The following table covers 16 manganese-doped crystals. The maximum atomic spin moment, distance to the site's neighbours, substitution energy and gap between filled and empty levels given there were calculated in the unnamed plane-wave code with r2SCAN.

<table>
<tr><th>crystal</th><th>crystal structure</th><th>defect</th><th>max. spin moment of an atom (μB)</th><th>mean distance to neighbours (Å)</th><th>substitution energy (eV)</th><th>gap between filled and empty levels (eV)</th></tr>
<tr><td>MgSiN2</td><td>Pna2_1</td><td>Mn-doped, cell of 32 atoms</td><td>4.14</td><td>2.11</td><td>1.424</td><td>3.19</td></tr>
<tr><td>ZrO2</td><td>P2_1/c</td><td>Mn-doped, cell of 24 atoms</td><td>2.65</td><td>2.10</td><td>6.242</td><td>2.29</td></tr>
<tr><td>CdSiP2</td><td>I-42d</td><td>Mn-doped, cell of 40 atoms</td><td>4.26</td><td>2.47</td><td>-0.327</td><td>1.39</td></tr>
<tr><td>GeO2</td><td>P3_121</td><td>Mn-doped, cell of 27 atoms</td><td>2.42</td><td>1.76</td><td>1.005</td><td>1.33</td></tr>
<tr><td>Cd4SeS3</td><td>Pmm2</td><td>Mn-doped, cell of 32 atoms</td><td>4.24</td><td>2.44</td><td>-0.558</td><td>1.25</td></tr>
<tr><td>Zn2CdHgS4</td><td>P3m1</td><td>Mn-doped, cell of 32 atoms</td><td>4.21</td><td>2.43</td><td>-0.354</td><td>1.16</td></tr>
<tr><td>ZnSb2O4</td><td>P4_2/mbc</td><td>Mn-doped, cell of 28 atoms</td><td>4.14</td><td>2.15</td><td>-0.691</td><td>1.00</td></tr>
<tr><td>Cu2ZnSnS4</td><td>I-4</td><td>Mn-doped, cell of 32 atoms</td><td>4.27</td><td>2.40</td><td>-0.277</td><td>0.43</td></tr>
<tr><td>Ge3N4</td><td>P6_3/m</td><td>Mn-doped, cell of 42 atoms</td><td>2.51</td><td>1.85</td><td>0.962</td><td>0.34</td></tr>
<tr><td>ScBiSb2Se6</td><td>–</td><td>Mn-doped, sheet, cell of 40 atoms</td><td>3.94</td><td>2.68</td><td>3.344</td><td>0.27</td></tr>
<tr><td>Cu3PSe4</td><td>Pmn2_1</td><td>Mn-doped, cell of 32 atoms</td><td>4.15</td><td>2.48</td><td>-0.312</td><td>0.07</td></tr>
<tr><td>Ge</td><td>P4_32_12</td><td>Mn-doped, cell of 48 atoms</td><td>3.83</td><td>2.52</td><td>1.342</td><td>0.00</td></tr>
<tr><td>HgTe</td><td>zinc blende</td><td>Mn-doped, cell of 32 atoms</td><td>4.48</td><td>2.74</td><td>-0.763</td><td>0.00</td></tr>
<tr><td>InN</td><td>wurtzite</td><td>Mn-doped, cell of 36 atoms</td><td>3.43</td><td>2.00</td><td>0.257</td><td>0.00</td></tr>
<tr><td>SiC</td><td>zinc blende</td><td>Mn-doped, cell of 32 atoms</td><td>2.78</td><td>1.96</td><td>2.919</td><td>0.00</td></tr>
<tr><td>Ba2LaRuO6</td><td>P-1</td><td>Mn-doped, cell of 40 atoms</td><td>2.70</td><td>1.94</td><td>-1.170</td><td>0.00</td></tr>
</table>

The gap between filled and empty levels does not follow the substitution energy in any clear way here. Taking separately the 3 crystals that contain silicon, I find a mean gap between filled and empty levels of 1.53 eV, compared with 0.63 eV for the other crystals. I have treated the defects as neutral, and the energies are stated relative to the pure elements, with which atoms are exchanged.